# Results for nitrogen-doped crystals: distance to the site's neighbours, change in volume per atom, gap between filled and empty levels and substitution energy

For 18 nitrogen-doped crystals, the distance to the site's neighbours, change in volume per atom, gap between filled and empty levels and substitution energy were calculated with r2SCAN, using the unnamed plane-wave code, and the results are collected in the table.

```
crystal,crystal structure,defect,mean distance to neighbours (Å),change in volume (%),gap between filled and empty levels (eV),substitution energy (eV)
GaAlP2,R3m,"N-doped, cell of 28 atoms",1.961,-4.49,0.887,0.096
AlGa7As8,Pm,"N-doped, cell of 32 atoms",2.047,-4.08,0.536,1.131
AgSbS,Pnma,"N-doped, cell of 24 atoms",2.146,-3.80,0.000,2.839
CdSiP2,I-42d,"N-doped, cell of 32 atoms",2.129,-3.34,1.376,0.100
ZnSnP2,I-42d,"N-doped, cell of 32 atoms",2.138,-3.07,0.686,1.293
Cu3AsS4,Pmn2_1,"N-doped, cell of 32 atoms",1.930,-3.01,0.000,1.898
HgS,zinc blende,"N-doped, cell of 32 atoms",2.186,-2.89,0.000,3.681
ScZrAgSe4,Imma,"N-doped, cell of 56 atoms",2.138,-1.95,0.000,1.539
SnTe,rock salt,"N-doped, cell of 32 atoms",3.003,-0.81,0.000,2.156
TiSiC2,Cm,"N-doped, cell of 40 atoms",1.933,-0.52,0.000,-2.442
Cu2O,Pn-3m,"N-doped, cell of 24 atoms",1.799,-0.46,0.000,2.619
SrRu2O6,P-31m,"N-doped, cell of 27 atoms",1.802,0.09,0.000,2.882
Zr2HfTiO8,P2,"N-doped, cell of 48 atoms",2.093,0.45,1.458,5.551
Li2MnO3,C2/m,"N-doped, cell of 36 atoms",2.069,0.52,1.068,4.686
LiNbO2,P6_3/mmc,"N-doped, cell of 32 atoms",2.096,0.75,0.000,3.245
SrSnO3,Imma,"N-doped, cell of 40 atoms",2.094,0.75,1.240,5.207
Na3InP2O8,C2/m,"N-doped, cell of 42 atoms",1.642,0.76,1.576,5.007
Mg2CdO3,P-3m1,"N-doped, cell of 24 atoms",2.239,0.77,0.000,5.368
```

- The highest substitution energy in this set belongs to N-doped Zr2HfTiO8 (5.551 eV) and the lowest to N-doped TiSiC2 (-2.442 eV).
- The change in volume per atom and the substitution energy move mostly in the same direction: a larger change in volume per atom usually goes with a higher substitution energy.
- N-doped TiSiC2 and N-doped AgSbS go against this tendency: N-doped TiSiC2 has the larger change in volume per atom (-0.52 % against -3.80 %), yet its substitution energy is lower, -2.442 eV against 2.839 eV.
- Splitting the table into the 8 crystals that contain oxygen and the rest gives mean substitution energy values of 4.321 eV and 1.229 eV.

All defects considered here are neutral. Their energies refer to atoms exchanged with the pure elements.